Each of the 8 sheets that contain sulfur in the table has been treated with PBE+D3(BJ) in VASP, and the electron affinity and band gap given there are the results of these calculations.

```
crystal,form,electron affinity (eV),band gap (eV)
Ta2S5,2 layers,5.7,0.174
ZrS2,"parallel, S over S",5.4,0.990
ZrHfSe2S2,3 layers,5.2,0.502
Hf3TiSe7S,single layer,5.2,0.374
SiS2,4 layers,4.0,1.547
Au2WS4,single layer,3.9,1.138
WS2,"turned 180°, S over a hollow",3.8,1.445
SnS,single layer,3.5,1.063
```

No crystal in the table exceeds SiS2 in band gap (1.547 eV), and none falls below Ta2S5 (0.174 eV). Where the band gap is larger, the electron affinity is usually smaller. A comparison of SiS2 with SnS runs the other way. With 1.547 eV against 1.063 eV, the band gap of SiS2 is larger, while its electron affinity, 4.0 eV against 3.5 eV, is larger.